Listed here are 11 crystals that contain iron together with their volume per atom and formation energy, which were computed with PBE+U using VASP 6.6.1. The column of mean atomic masses is taken from the formulas and does not come from the calculations.

```
crystal,volume per atom (Å³),mean atomic mass (u),formation energy (eV/atom)
GdFe4C (P6/mmm),12.7,65.44,-0.09
Cr2CdFeO6 (Pmc2_1),10.6,36.82,-1.80
MnFe2Cu6F18 (P321),12.7,32.96,-2.12
Sr2FeNiO5 (Fmm2),14.0,41.09,-2.16
Sr5Fe2IrO10 (I4/mmm),14.7,50.11,-2.34
FeNiF5 (C2/c),12.9,29.93,-2.46
SrNb2Fe2O9 (Aea2),14.5,37.79,-2.63
VFeF6 (P4_2/mcm),11.1,27.60,-2.79
Sr2FeB2O6 (P2_1/c),13.2,31.70,-2.89
Pr2VFeO6 (P2_1/c),12.4,48.46,-3.00
LiLu4FeO8 (Cmmm),11.2,63.62,-3.20
```

Among the entries, GdFe4C has the highest formation energy at −0.09 eV/atom, while LiLu4FeO8 has the lowest, at −3.20 eV/atom. No consistent pattern links the formation energy to the mean atomic mass among the crystals listed.